**Change in volume per atom and distance to the site's neighbours: values for indium-doped crystals**

For each of 16 indium-doped crystals, the table records the change in volume per atom and distance to the site's neighbours as calculated with PET-OMat-S in UPET.

```
crystal     crystal structure                      defect  change in volume (%)  mean distance to neighbours (Å)
Ni2SiO4                spinel  In-doped, cell of 28 atoms                   5.5                             2.05
BaCu3O4                  Cmmm  In-doped, cell of 32 atoms                   1.8                             2.07
ZrHfTi2O8                  Pm  In-doped, cell of 24 atoms                   3.6                             2.12
ZrNbO4                  P-4m2  In-doped, cell of 24 atoms                   1.0                             2.15
CdSnO3                    R-3  In-doped, cell of 40 atoms                   0.4                             2.20
Mg3CdF8                  Cmcm  In-doped, cell of 24 atoms                   6.4                             2.23
TaSiC2                   P3m1  In-doped, cell of 36 atoms                   0.6                             2.24
Al2CdS4                spinel  In-doped, cell of 28 atoms                   0.0                             2.50
Zn2Cd2SeS3                R3m  In-doped, cell of 32 atoms                   0.5                             2.52
ZnSnAs2                 I-42d  In-doped, cell of 32 atoms                   2.1                             2.67
CdPt3              Cu3Au type  In-doped, cell of 32 atoms                   0.1                             2.85
Ge4SeS3                    Cm  In-doped, cell of 32 atoms                   0.6                             2.89
Zn2CdTe3                 P3m1  In-doped, cell of 24 atoms                   2.8                             2.89
MgZnCdTe3                P3m1  In-doped, cell of 24 atoms                   2.8                             2.95
Au                        hcp  In-doped, cell of 36 atoms                   0.6                             2.96
Al4CuPt                  Cmme  In-doped, cell of 36 atoms                   1.3                             3.12
```

No consistent connection between the distance to the site's neighbours and the change in volume per atom can be seen among these crystals. Crystals that contain sulfur, 3 in number, show a mean change in volume per atom of 0.4 %, compared with 2.2 % for the rest. No crystal in the table exceeds the change in volume per atom of In-doped Mg3CdF8, which is 6.4 %, and none falls below that of In-doped Al2CdS4, which is 0.0 %.